This section treats 12 crystals of space group C2/m that contain oxygen. The table gives their volume per atom and maximum atomic spin moment, each computed with PBE+U in VASP 6.6.1.

| crystal | volume per atom (Å³) | max. spin moment of an atom (μB) |
|---|---|---|
| Sr2V4O9F2 | 12.4 | 1.02 |
| K2Cr6O13 | 12.6 | 2.55 |
| K2Cr2Sb2O7 | 19.8 | 2.81 |
| Cr3NiCu4O8 | 10.3 | 2.98 |
| VCoPb2O6 | 12.2 | 3.00 |
| Fe2Co3O5 | 10.2 | 3.77 |
| Na2MnO2F | 11.7 | 3.86 |
| Li4Mn3ZnO8 | 9.4 | 3.87 |
| Mn2Ag3PdO6 | 13.4 | 3.90 |
| CrFe2Sb3O9 | 12.8 | 4.21 |
| FeNi4Ag3O8 | 10.9 | 4.21 |
| CaMn2Fe2O8 | 10.7 | 4.27 |

The data reveal no systematic link between the maximum atomic spin moment and the volume per atom. The maximum atomic spin moment spans a range from 1.02 μB for Sr2V4O9F2 to 4.27 μB for CaMn2Fe2O8.